GPAW was used to calculate mean nearest-neighbour distance and work function at the PBEsol level for 11 single layers, and the table reports the values obtained.

```
crystal        mean nearest-neighbour distance (Å)  work function (eV)
LiC12                                        1.501                 3.4
NbW3O8                                       2.022                 7.0
SnP5                                         2.326                 4.9
V3Se4S2                                      2.384                 5.1
NbWS4                                        2.411                 6.0
Ti2VSnSe4S4                                  2.449                 5.6
TaW2MoSe8                                    2.532                 5.4
TaNb3Se8                                     2.579                 5.6
Zr2Hf2Te3SeS4                                2.628                 5.1
NbSn2Te4SeS                                  2.679                 4.8
YI                                           3.076                 4.4
```

The largest value of mean nearest-neighbour distance is found for YI, the smallest for LiC12. The two values are 3.076 Å and 1.501 Å. From these data, no systematic connection between mean nearest-neighbour distance and work function can be stated.